In this exercise we examine 11 crystals of two elements. The table reports their formation energy and density, each calculated with PET-OMAD-S as implemented in UPET.

```
crystal           formation energy (eV/atom)  density (g/cm³)
Al6As (R-3m)                          0.2142              2.2
Si5Ge3 (P3m1)                         0.0137              3.6
Be3In (P-6m2)                         0.6342              4.5
TiSb (P6_3/mmc)                      -0.1085              5.5
As2Se (I4_1/amd)                      0.0294              6.1
V2N (R-3m)                           -1.0213              6.2
AsTe (NiAs type)                      0.1738              6.8
ZrSn2 (Fddd)                         -0.5295              8.2
TiRh (R-3m)                          -0.5465              8.5
TiPt (Pmma)                          -0.9499             13.4
TaN (P-62m)                          -1.3255             14.4
```

A higher density is generally accompanied by a lower formation energy in this table. The tendency does not hold in every case. Compare AsTe and TiSb: the former has the higher density (6.8 g/cm³ against 5.5 g/cm³), but its formation energy is higher (0.1738 eV/atom against -0.1085 eV/atom). Consider, too, ZrSn2 and V2N. Here ZrSn2 has the higher density, 8.2 g/cm³ against 6.2 g/cm³, while its formation energy of -0.5295 eV/atom is higher than that of V2N (-1.0213 eV/atom). The formation energy ranges from -1.3255 eV/atom for TaN to 0.6342 eV/atom for Be3In.